### Debye temperature and elastic constant C11 for a set of crystals of space group Pm-3m

The following table covers 16 crystals of space group Pm-3m. The Debye temperature and elastic constant C11 given there were calculated in the unnamed code with PBE.

```json
[
  {"crystal": "Ge4Se3S", "elastic Debye temperature (K)": 344.4, "C11 (GPa)": 160.9},
  {"crystal": "SrCd3O4", "elastic Debye temperature (K)": 368.1, "C11 (GPa)": 178.6},
  {"crystal": "MnSn3Te4", "elastic Debye temperature (K)": 217.1, "C11 (GPa)": 114.1},
  {"crystal": "Lu3InS4", "elastic Debye temperature (K)": 247.3, "C11 (GPa)": 194.8},
  {"crystal": "SrEu3O4", "elastic Debye temperature (K)": 368.0, "C11 (GPa)": 187.4},
  {"crystal": "Lu3PbS4", "elastic Debye temperature (K)": 253.1, "C11 (GPa)": 190.4},
  {"crystal": "Fe4C", "elastic Debye temperature (K)": 387.1, "C11 (GPa)": 347.3},
  {"crystal": "CdSn3Te4", "elastic Debye temperature (K)": 200.1, "C11 (GPa)": 104.6},
  {"crystal": "BaEu3O4", "elastic Debye temperature (K)": 330.3, "C11 (GPa)": 166.9},
  {"crystal": "ZnSn3Te4", "elastic Debye temperature (K)": 209.5, "C11 (GPa)": 109.8},
  {"crystal": "Eu3CoO4", "elastic Debye temperature (K)": 354.6, "C11 (GPa)": 209.7},
  {"crystal": "Mn3GaC", "elastic Debye temperature (K)": 599.8, "C11 (GPa)": 439.5},
  {"crystal": "Na3SI", "elastic Debye temperature (K)": 227.2, "C11 (GPa)": 43.5},
  {"crystal": "Cr3InN4", "elastic Debye temperature (K)": 652.4, "C11 (GPa)": 363.7},
  {"crystal": "Eu3CdO4", "elastic Debye temperature (K)": 321.2, "C11 (GPa)": 169.7},
  {"crystal": "Fe4N", "elastic Debye temperature (K)": 401.3, "C11 (GPa)": 291.2}
]
```

Of the crystals in the table, Cr3InN4 has the highest Debye temperature, at 652.4 K, and CdSn3Te4 has the lowest Debye temperature, at 200.1 K. The elastic constant C11 and the Debye temperature tend to rise together: crystals with a higher elastic constant C11 mostly show a higher Debye temperature. An exception can be seen in Lu3InS4, whose elastic constant C11 (194.8 GPa) is higher than that of Ge4Se3S (160.9 GPa), while its Debye temperature (247.3 K) is lower than that of Ge4Se3S (344.4 K). The 3 crystals that contain tin have a mean Debye temperature of 208.9 K, the others one of 373.4 K.